## Minimum direct gap, electron affinity and ionisation energy computed for films with (100) faces

GPAW was used to calculate minimum direct gap, electron affinity and ionisation energy at the HSE06@PBE level for 12 films with (100) faces, and the table reports the values obtained. Prior to these calculations, all structures were relaxed with PBEsol.

```json
[
  {"crystal": "SrBrF(100)", "crystal structure": "P4/nmm", "film": "6.3 Å", "minimum direct gap (eV)": 4.924, "electron affinity (eV)": 1.4, "ionisation energy (eV)": 6.33},
  {"crystal": "HfGeO4(100)", "crystal structure": "I-4m2", "film": "7.7 Å", "minimum direct gap (eV)": 4.801, "electron affinity (eV)": 3.5, "ionisation energy (eV)": 7.95},
  {"crystal": "Al2GaN3(100)", "crystal structure": "Cmc2_1", "film": "9.4 Å", "minimum direct gap (eV)": 3.941, "electron affinity (eV)": 2.8, "ionisation energy (eV)": 6.78},
  {"crystal": "RbLiS(100)", "crystal structure": "P4/nmm", "film": "8.7 Å", "minimum direct gap (eV)": 3.147, "electron affinity (eV)": 1.3, "ionisation energy (eV)": 4.42},
  {"crystal": "Zn2CdTe3(100)", "crystal structure": "I-4m2", "film": "8.8 Å", "minimum direct gap (eV)": 2.421, "electron affinity (eV)": 3.2, "ionisation energy (eV)": 5.62},
  {"crystal": "Al2GaAs2P(100)", "crystal structure": "Imm2", "film": "7.9 Å", "minimum direct gap (eV)": 2.320, "electron affinity (eV)": 3.9, "ionisation energy (eV)": 5.74},
  {"crystal": "AlGa2P3(100)", "crystal structure": "Imm2", "film": "7.7 Å", "minimum direct gap (eV)": 2.255, "electron affinity (eV)": 4.0, "ionisation energy (eV)": 5.97},
  {"crystal": "GaAlP2(100)", "crystal structure": "Pmn2_1", "film": "5.8 Å", "minimum direct gap (eV)": 2.208, "electron affinity (eV)": 4.3, "ionisation energy (eV)": 6.16},
  {"crystal": "Si2Ge3Sn(100)", "crystal structure": "I-4m2", "film": "4.0 Å, H-capped", "minimum direct gap (eV)": 2.143, "electron affinity (eV)": 2.9, "ionisation energy (eV)": 5.04},
  {"crystal": "ZnCdHgTe3(100)", "crystal structure": "Imm2", "film": "9.0 Å", "minimum direct gap (eV)": 1.823, "electron affinity (eV)": 3.6, "ionisation energy (eV)": 5.47},
  {"crystal": "AlIn2As3(100)", "crystal structure": "I-4m2", "film": "8.4 Å", "minimum direct gap (eV)": 1.687, "electron affinity (eV)": 3.7, "ionisation energy (eV)": 5.35},
  {"crystal": "Si3GeC2(100)", "crystal structure": "C2", "film": "9.9 Å", "minimum direct gap (eV)": 1.071, "electron affinity (eV)": 4.5, "ionisation energy (eV)": 5.53}
]
```

The largest electron affinity in the table belongs to Si3GeC2(100) (4.5 eV), the smallest to RbLiS(100) (1.3 eV). In general, where the electron affinity is larger, the minimum direct gap is smaller.

Al2GaAs2P(100) and Si2Ge3Sn(100) deviate from this tendency. Al2GaAs2P(100) has the larger electron affinity of the two (3.9 eV against 2.9 eV), yet its minimum direct gap is larger than that of Si2Ge3Sn(100) (2.320 eV against 2.143 eV). Averaged over the 3 crystals that contain phosphorus, the electron affinity is 4.1 eV. Averaged over the rest, it is 3.0 eV.